We calculated the lattice parameter a and Young's modulus of 9 crystals of space group Pm-3m that contain bromine with PET-OMAD-S, using UPET 0.3.1. The results are summarized in the table.

| crystal | a (Å) | Young's modulus (GPa) |
|---|---|---|
| LiAg3Br4 | 5.646 | 29.9 |
| Na4BrCl3 | 5.700 | 36.4 |
| Li4I3Br | 5.796 | 37.9 |
| Na3AgBr4 | 5.840 | 33.6 |
| KAg3Br4 | 5.859 | 29.5 |
| Rb4BrF3 | 6.113 | 29.2 |
| K3AgBr4 | 6.300 | 21.8 |
| Rb3NaBr4 | 6.690 | 19.9 |
| Rb4I3Br | 7.196 | 13.4 |

The Young's modulus ranges from 13.4 GPa for Rb4I3Br to 37.9 GPa for Li4I3Br. As a rule, the Young's modulus is lower where the lattice parameter a is larger, though the trend is not strict. Compare Li4I3Br with LiAg3Br4: the lattice parameter a is 5.796 Å for Li4I3Br and 5.646 Å for LiAg3Br4, so Li4I3Br has the larger lattice parameter a. Its Young's modulus, however, is higher, 37.9 GPa against 29.9 GPa.